### Calculated volume per atom, elastic constant C12 and elastic constant C11 of crystals with the bcc structure

The following table gives the calculated volume per atom, elastic constant C12 and elastic constant C11 of 8 crystals with the bcc structure. The calculations were carried out with PET-MAD-S 1.6 in UPET.

<table>
<tr><th>crystal</th><th>volume per atom (Å³)</th><th>C12 (GPa)</th><th>C11 (GPa)</th></tr>
<tr><td>Rb</td><td>93.69</td><td>3</td><td>3</td></tr>
<tr><td>K</td><td>75.39</td><td>3</td><td>4</td></tr>
<tr><td>Na</td><td>37.63</td><td>8</td><td>11</td></tr>
<tr><td>Li</td><td>21.36</td><td>11</td><td>13</td></tr>
<tr><td>In</td><td>26.42</td><td>38</td><td>28</td></tr>
<tr><td>Zr</td><td>23.18</td><td>81</td><td>55</td></tr>
<tr><td>Ag</td><td>17.55</td><td>84</td><td>75</td></tr>
<tr><td>Pd</td><td>15.05</td><td>182</td><td>158</td></tr>
</table>

A tendency is seen for the elastic constant C11 to decrease as the volume per atom increases: crystals with a larger volume per atom mostly show a lower elastic constant C11. An exception is provided by In and Li. The volume per atom is larger for In, at 26.42 Å³ compared with 21.36 Å³, yet the elastic constant C11 of In is higher, at 28 GPa compared with 13 GPa. Among the crystals listed, Rb has the largest volume per atom, at 93.69 Å³, whereas the smallest volume per atom, 15.05 Å³, belongs to Pd.